### Table of density and maximum zone-centre phonon frequency without LO shift for crystals that contain rhodium

The following table contains calculated values: the density and maximum zone-centre phonon frequency without LO shift of 10 crystals that contain rhodium, obtained with PET-OMat-S in UPET.

| crystal | structure | density (g/cm³) | max. phonon at Γ, no LO shift (cm⁻¹) |
|---|---|---|---|
| Ti5Al10Rh | P4mm | 4.04 | 358 |
| Li2CoRhO4 | C2/m | 5.58 | 547 |
| Al3NiRh2 | P-3m1 | 7.28 | 322 |
| Al4NiRhRu2 | R-3m | 7.46 | 345 |
| Al3CuPtRh | P4mm | 8.82 | 334 |
| Fe2NiRh | P4/mmm | 9.07 | 242 |
| AlNiRhRu | F-43m | 9.18 | 313 |
| LaSmCu2Rh2 | Imm2 | 9.44 | 253 |
| Cu4Ag3Rh | Pmm2 | 9.83 | 213 |
| InFe2Rh3 | P-3m1 | 10.04 | 227 |

The density and the maximum zone-centre phonon frequency without LO shift tend to move in opposite directions: where the density is higher, the maximum zone-centre phonon frequency without LO shift is usually lower. An exception is Li2CoRhO4. Its density of 5.58 g/cm³ exceeds the 4.04 g/cm³ of Ti5Al10Rh, but its maximum zone-centre phonon frequency without LO shift, 547 cm⁻¹, is higher than that of Ti5Al10Rh, 358 cm⁻¹. The maximum zone-centre phonon frequency without LO shift ranges from 213 cm⁻¹ for Cu4Ag3Rh to 547 cm⁻¹ for Li2CoRhO4.